Table of volume per atom and formation energy for crystals that contain tin

Below are 11 crystals that contain tin with their volume per atom and formation energy, all computed with PBE using the unnamed code.

```
crystal       structure  volume per atom (Å³)  formation energy (eV/atom)
SnC            wurtzite                  16.4                       0.750
SiGeSn4C4           I-4                  17.0                       0.609
Si6Ge2SnC3           Cm                  16.9                       0.368
InAg9SnBi          P3m1                  19.9                       0.014
Ag3Au3Sn2          R-3m                  19.8                      −0.041
Mg2InSn            Cmmm                  23.9                      −0.117
Cd3Ni2Pt2Sn3         Pm                  19.5                      −0.247
CdCu2SnO4         P-3m1                  15.1                      −0.772
ZrHf2SnSe8          R3m                  24.9                      −0.804
ZnCd2SnO4          P4mm                  15.6                      −0.931
ZrSnO4           I4_1/a                  11.8                      −2.438
```

The table shows no clear relation between formation energy and volume per atom. ZrHf2SnSe8 has the largest volume per atom in the table (24.9 Å³), and ZrSnO4 has the smallest volume per atom (11.8 Å³).